**Calculated values of Poisson's ratio, volume per atom, Debye temperature and shear modulus for crystals of space group Cmmm**

For 10 crystals of space group Cmmm, we calculated the Poisson's ratio, volume per atom, Debye temperature and shear modulus with PBEsol, using the unnamed plane-wave code. The results are given below.

\begin{tabular}{lrrrr}
\hline
crystal & Poisson's ratio & volume per atom (Å³) & elastic Debye temperature (K) & shear modulus (GPa) \\
\hline
AlW7 & 0.298 & 15.56 & 368.0 & 133.8 \\
VMoGe4 & 0.189 & 14.58 & 528.8 & 128.6 \\
TaMoO4 & 0.315 & 11.28 & 547.4 & 113.5 \\
TiTaMo4 & 0.301 & 15.66 & 419.7 & 107.9 \\
MoSnO4 & 0.317 & 11.81 & 537.4 & 88.0 \\
Al3Pt5 & 0.335 & 14.42 & 321.7 & 83.5 \\
NbRuO4 & 0.361 & 11.03 & 526.4 & 79.1 \\
SnPb3S4 & 0.271 & 25.18 & 240.7 & 32.5 \\
SnPb3Se4 & 0.266 & 27.86 & 213.5 & 30.1 \\
SnPb3Te4 & 0.242 & 32.86 & 194.9 & 28.2 \\
\hline
\end{tabular}

Crystals with a higher Debye temperature tend to have a smaller volume per atom. The trend does not hold for TiTaMo4 and Al3Pt5. Although the Debye temperature of TiTaMo4 is higher (419.7 K compared with 321.7 K), its volume per atom is larger, at 15.66 Å³ against 14.42 Å³.

Crystals that contain lead, 3 in number, have a mean Debye temperature of 216.4 K, whereas the others have one of 464.2 K. The Debye temperature is highest for TaMoO4 (547.4 K) and lowest for SnPb3Te4 (194.9 K). Along the series SnPb3S4 240.7 K, SnPb3Se4 213.5 K, SnPb3Te4 194.9 K, each step down the group lowers the Debye temperature.